Calculated formation energy and minimum direct gap for crystals of space group I-4m2

Calculated values of formation energy and minimum direct gap follow for 8 crystals of space group I-4m2. Method: PBEsol. Program: VASP. Mean atomic mass comes from the chemical formula, not from the calculations.

```
crystal,formation energy (eV/atom),minimum direct gap (eV),mean atomic mass (u)
GaIn2AsP2,-0.23,0.38,73
Zn2HgTe2Se,-0.36,0.16,111
Cd3TeSe2,-0.49,0.39,104
Cd5Se2S3,-0.59,0.72,82
Ga3B2N5,-0.62,2.93,30
Sc2Ga2SbN5,-0.68,0.73,42
Zn2CdSeS2,-0.69,1.25,64
Sc2SnTe4,-0.84,0.29,103
```

Sorting by mean atomic mass roughly reverses the order by minimum direct gap. A higher mean atomic mass mostly means a smaller minimum direct gap. The trend fails for Cd3TeSe2 and GaIn2AsP2. Of the two, Cd3TeSe2 has the higher mean atomic mass, at 104 u against 73 u. Yet its minimum direct gap of 0.39 eV is larger than the 0.38 eV of GaIn2AsP2. The 3 crystals that contain tellurium have a mean minimum direct gap of 0.28 eV. The others average 1.20 eV.